The table lists the Poisson's ratio, formation energy and Young's modulus of 12 crystals of two elements, calculated with LAK in VASP.

| crystal | structure | Poisson's ratio | formation energy (eV/atom) | Young's modulus (GPa) |
|---|---|---|---|---|
| TaC | rock salt | 0.220 | -0.66 | 555.5 |
| SnC7 | P-43m | 0.200 | 1.41 | 475.6 |
| TiN | rock salt | 0.223 | -1.82 | 458.5 |
| ScN | rock salt | 0.191 | -2.11 | 404.8 |
| HfO2 | fluorite | 0.305 | -3.85 | 311.5 |
| GaN | rock salt | 0.242 | -0.17 | 286.0 |
| AlNi | CsCl type | 0.280 | -0.62 | 236.2 |
| GeTe | rock salt | 0.153 | 0.11 | 89.0 |
| InP | wurtzite | 0.310 | -0.47 | 75.7 |
| Mg3Pd | Cu3Au type | 0.304 | -0.32 | 73.5 |
| Mg3As2 | P-3m1 | 0.324 | -0.62 | 61.3 |
| Mg3Sb2 | P-3m1 | 0.343 | -0.32 | 40.6 |

There is a general trend in the table. When the Poisson's ratio is higher, the Young's modulus is in most cases lower. The trend does not hold for TiN and GeTe. Although TiN has the higher Poisson's ratio, 0.223 compared with 0.153, its Young's modulus of 458.5 GPa is higher than that of GeTe, 89.0 GPa. The comparison of TaC with ScN shows the same kind of departure. Although TaC has a higher Poisson's ratio than ScN (0.220 versus 0.191), its Young's modulus is higher, 555.5 GPa as opposed to 404.8 GPa. Among the crystals, 3 contain magnesium. Their mean Poisson's ratio is 0.324, while the other crystals have a mean of 0.236.